# Crystals of space group Cm that contain nitrogen: calculated shear modulus and volume per atom

Using UPET 0.3.1 with PET-MAD-S 1.6, the shear modulus and volume per atom were calculated for 13 crystals of space group Cm that contain nitrogen, and the table below presents them side by side.

| crystal | shear modulus (GPa) | volume per atom (Å³) |
|---|---|---|
| HfTaW2N4 | 189.1 | 10.6 |
| InB2N3 | 78.5 | 10.7 |
| YAl4GaN6 | 86.2 | 11.7 |
| Zr4HfNbN6 | 119.5 | 11.9 |
| Y2ScAlGaN5 | 61.3 | 11.9 |
| Zr4Hf4C3N5 | 153.5 | 12.2 |
| ZrWN | 108.2 | 13.7 |
| Sc3GaIn2N6 | 39.4 | 14.1 |
| Zr2NbSiN2 | 44.4 | 15.4 |
| ScIn5N6 | 53.2 | 15.4 |
| Y2GaIn3N6 | 43.0 | 15.7 |
| Al2Ga3InAs4N2 | 50.5 | 18.9 |
| Ga2In4As3N3 | 38.8 | 19.5 |

The shear modulus ranges from 38.8 GPa for Ga2In4As3N3 up to 189.1 GPa for HfTaW2N4, so these two crystals mark the lowest and the highest shear modulus in the table. Crystals with a larger volume per atom tend to have a lower shear modulus, although this is a tendency rather than a strict rule. A counterexample is provided by Zr4Hf4C3N5, whose volume per atom of 12.2 Å³ is larger than the 10.7 Å³ of InB2N3, while its shear modulus (153.5 GPa) is nevertheless higher than the 78.5 GPa of InB2N3. Likewise, Al2Ga3InAs4N2 has a larger volume per atom than Sc3GaIn2N6, at 18.9 Å³ compared with 14.1 Å³, and yet the shear modulus of Al2Ga3InAs4N2 (50.5 GPa) is higher than that of Sc3GaIn2N6 (39.4 GPa). The 3 crystals that contain hafnium have a mean shear modulus of 154.0 GPa, compared with 60.4 GPa for the remaining ones.